Below you will find 8 point defects in crystals that contain tellurium, together with their maximum shift of a host atom, defect formation energy and outward shift of the neighbours. These numbers were calculated using UPET and PET-OMat-S.

```
crystal	crystal structure	defect	max. shift of a host atom (Å)	defect formation energy (eV)	mean outward shift of neighbours (Å)
Cd3TeSeS	Imm2	Te-on-S antisite, cell of 30 atoms	0.26	0.36	0.2
CdSnTeSe	R3m	Sn vacancy, cell of 27 atoms	0.30	0.71	0.2
AlCuTe2	P-3m1	Te-on-Cu antisite, cell of 36 atoms	0.21	1.10	0.2
Y2MgTe4	P-6m2	Y-on-Mg antisite, cell of 28 atoms	0.18	-0.98	0.1
MgZnTe2	R3m	Zn vacancy (site 1 of 2), cell of 31 atoms	0.26	2.25	-0.1
ZnCd3Te4	P3m1	Zn vacancy, cell of 31 atoms	0.32	2.01	-0.1
ZnTe	I-4m2	Zn-on-Te antisite, −1% biaxial strain in the (001) plane, cell of 32 atoms	0.82	4.08	-0.3
Zn4Te2SeS	Amm2	Te vacancy, cell of 31 atoms	1.60	2.88	-0.3
```

Of the crystals in the table, the Zn-on-Te antisite in ZnTe has the highest defect formation energy, at 4.08 eV, and the Y-on-Mg antisite in Y2MgTe4 has the lowest, at −0.98 eV. Broadly speaking, where the defect formation energy is higher, the outward shift of the neighbours is smaller. Compare the Sn vacancy in CdSnTeSe with the Y-on-Mg antisite in Y2MgTe4. Although the Sn vacancy in CdSnTeSe has the higher defect formation energy of the two (0.71 eV and −0.98 eV), its outward shift of the neighbours of 0.2 Å is larger than the 0.1 Å of the Y-on-Mg antisite in Y2MgTe4. Averaged over the 4 crystals that contain zinc, the defect formation energy is 2.80 eV, compared with 0.30 eV for the remaining crystals. Each defect is neutral, and its energy is given for atoms exchanged with the pure elements.